### Mean nearest-neighbour distance and formation energy of crystals of space group P4/mmm that contain tungsten

The following table contains calculated values of the mean nearest-neighbour distance and formation energy for 17 crystals of space group P4/mmm that contain tungsten. The calculations were carried out in GPAW with PBE.

\begin{tabular}{lrr}
\hline
crystal & mean nearest-neighbour distance (Å) & formation energy (eV/atom) \\
\hline
IrWO6 & 1.8955 & -1.3113 \\
WSO2 & 2.0252 & -1.4104 \\
WSeO2 & 2.0590 & -1.3695 \\
WTeO2 & 2.1150 & -1.3299 \\
Rb2WCl2F4 & 2.4861 & -1.7679 \\
CoWSi2 & 2.5126 & -0.0923 \\
Cs2WCl2F4 & 2.5242 & -1.7811 \\
VWSi4 & 2.5653 & -0.3803 \\
WMoSi2Ge2 & 2.6468 & -0.2123 \\
CrAl5CuW & 2.6524 & -0.1238 \\
HfWSi2 & 2.6825 & -0.1715 \\
TiW & 2.6846 & 0.1538 \\
WMo3 & 2.7389 & -0.0074 \\
RuW & 2.7520 & 0.0599 \\
Al5AuW2 & 2.7540 & -0.0565 \\
TiAl2W & 2.7634 & -0.1403 \\
PdPtW6 & 2.8135 & 0.0998 \\
\hline
\end{tabular}

The smallest mean nearest-neighbour distance is obtained for IrWO6, with 1.8955 Å, and the largest for PdPtW6, with 2.8135 Å. For most entries, a higher formation energy is accompanied by a larger mean nearest-neighbour distance. An exception is found in IrWO6 and Cs2WCl2F4: IrWO6 has the higher formation energy of the two (−1.3113 eV/atom against −1.7811 eV/atom), yet its mean nearest-neighbour distance is smaller than that of Cs2WCl2F4 (1.8955 Å against 2.5242 Å). Along WSO2 2.0252 Å, WSeO2 2.0590 Å, WTeO2 2.1150 Å, where only one element moves down its group, each step is accompanied by a rise in the mean nearest-neighbour distance.